Crystals that contain copper: elastic constant C33, mean nearest-neighbour distance, elastic constant C44 and elastic constant C13

For 9 crystals that contain copper, the elastic constant C33, mean nearest-neighbour distance, elastic constant C44 and elastic constant C13 were computed at the PET-OMAD-S level in UPET and are listed here.

\begin{tabular}{lrrrrr}
\hline
crystal & structure & C33 (GPa) & mean nearest-neighbour distance (Å) & C44 (GPa) & C13 (GPa) \\
\hline
Cu2TeS & P3m1 & 112 & 2.3188 & 11.7 & 68 \\
CuInS2 & P-4m2 & 90 & 2.3346 & 32.3 & 63 \\
Cu2BiSb & P-6m2 & 128 & 2.6108 & 36.4 & 57 \\
Al2CuPt & P-3m1 & 238 & 2.5369 & 50.8 & 86 \\
InCuPd2 & P-6m2 & 240 & 2.6193 & 50.8 & 125 \\
Al2Cu4Pt & R3m & 233 & 2.5352 & 61.0 & 93 \\
Cu2Ir & P-3m1 & 334 & 2.5410 & 68.6 & 120 \\
Cu3AgRu4 & R-3m & 357 & 2.6250 & 80.9 & 130 \\
CuIr3 & P-6m2 & 480 & 2.6500 & 109.7 & 185 \\
\hline
\end{tabular}

As a tendency, a larger mean nearest-neighbour distance went with a higher elastic constant C33 in this table. An exception to this was found in Cu2BiSb compared with Al2CuPt: 2.6108 Å against 2.5369 Å for the mean nearest-neighbour distance, which is larger for Cu2BiSb, but 128 GPa against 238 GPa for the elastic constant C33, which is lower for Cu2BiSb.